Listed below are 14 crystals that contain sodium together with their shear modulus and density, each obtained from an LDA calculation in SIESTA.

| crystal | shear modulus (GPa) | density (g/cm³) |
|---|---|---|
| NaLi5P2 (P3m1) | 30.9 | 1.6 |
| Na4H3I (Pm-3m) | 13.7 | 2.2 |
| NaLiCl2 (P4/mmm) | 21.2 | 2.3 |
| NaCaP (P-62m) | 37.0 | 2.4 |
| NaLiSe (P4/nmm) | 20.5 | 2.9 |
| NaLi2Sb (P6_3mc) | 20.1 | 3.1 |
| NaAlGe (half-Heusler) | 37.5 | 3.3 |
| CsNa2P (Heusler) | 4.7 | 3.4 |
| Na6BiSb (P-6m2) | 13.2 | 3.5 |
| NaLiBr2 (P4/mmm) | 17.2 | 3.6 |
| Na3Bi (Fm-3m) | 11.4 | 4.5 |
| NaLi5Bi2 (P3m1) | 20.5 | 4.6 |
| NaGa2AgSe4 (I-4) | 10.6 | 4.9 |
| NaBiO3 (R3c) | 53.7 | 7.1 |

At 53.7 GPa, the shear modulus of NaBiO3 exceeds that of every other entry, and at 4.7 GPa, the shear modulus of CsNa2P is below all the rest. Within this set, knowing the shear modulus of a crystal says little about its density.